Numerical results for films with (001) faces: ionisation energy, band gap and electron affinity

This table contains 9 films with (001) faces. For each, the ionisation energy, band gap and electron affinity were calculated with LDA in VASP. Before these calculations, all structures had been relaxed with PBEsol.

| crystal | crystal structure | film | ionisation energy (eV) | band gap (eV) | electron affinity (eV) |
|---|---|---|---|---|---|
| MgTa2O6(001) | P4_2/mnm | 9.2 Å | 7.9 | 2.5 | 5.384 |
| NaVO3(001) | C2/c | 11.1 Å | 7.2 | 2.9 | 4.254 |
| TaInO4(001) | P2/c | 7.8 Å | 6.9 | 2.6 | 4.357 |
| TiO2(001) | I4_1/amd | 11.9 Å | 6.5 | 1.3 | 5.226 |
| LiGaO2(001) | I4_1/amd | 6.4 Å | 6.0 | 1.2 | 4.709 |
| Na4SnS4(001) | P-42_1c | 3.5 Å | 5.8 | 2.1 | 3.714 |
| InS(001) | Pnnm | 7.9 Å | 5.7 | 1.2 | 4.582 |
| ThS2(001) | Pnma | 12.8 Å | 5.4 | 1.5 | 3.903 |
| ScN(001) | rock salt | 4.5 Å | 3.6 | 0.3 | 3.314 |

MgTa2O6(001) shows the largest electron affinity in the table, 5.384 eV. The smallest electron affinity, 3.314 eV, belongs to ScN(001). Crystals with a higher ionisation energy tend to have a larger electron affinity. NaVO3(001) and LiGaO2(001) depart from this tendency. The ionisation energy of NaVO3(001) is higher (7.2 eV against 6.0 eV), but its electron affinity is smaller (4.254 eV against 4.709 eV). The 5 crystals that contain oxygen have a mean electron affinity of 4.786 eV, the others a mean of 3.878 eV. A similar ionisation energy does not imply a similar electron affinity: Na4SnS4(001) has 5.8 eV and 3.714 eV, InS(001) has 5.7 eV and 4.582 eV.